The table below lists the density and formation energy of 13 crystals of space group Ama2. All values were calculated with PBE in VASP.

```
crystal     density (g/cm³)  formation energy (eV/atom)
VRe2Sn                 14.0                       0.250
NiCu2Sn                 9.0                      −0.054
VCu2Sn                  8.2                       0.077
VMnZn                   7.2                       0.106
AlGaIn2N4               5.9                      −0.363
SnPb2S4                 5.7                      −0.436
GaInAg2Te4              5.6                      −0.242
In2CdTe4                5.4                      −0.365
Cu2ZnSnSe4              5.4                      −0.339
GaInAg2Se4              5.4                      −0.375
In2CdSe4                5.1                      −0.563
MgZnCd2Te4              5.0                      −0.550
GaInAg2S4               4.6                      −0.391
```

Across most of the table, the crystals with a higher formation energy are also the ones with a higher density. This does not hold for In2CdTe4 and SnPb2S4. Although In2CdTe4 has the higher formation energy of the two (−0.365 eV/atom against −0.436 eV/atom), its density is lower, at 5.4 g/cm³ against 5.7 g/cm³.

Likewise, VMnZn has a higher formation energy than NiCu2Sn (0.106 eV/atom and −0.054 eV/atom), while its density is lower than that of NiCu2Sn (7.2 g/cm³ and 9.0 g/cm³). Looking at the density column, VRe2Sn comes out on top with 14.0 g/cm³ and GaInAg2S4 at the bottom with 4.6 g/cm³.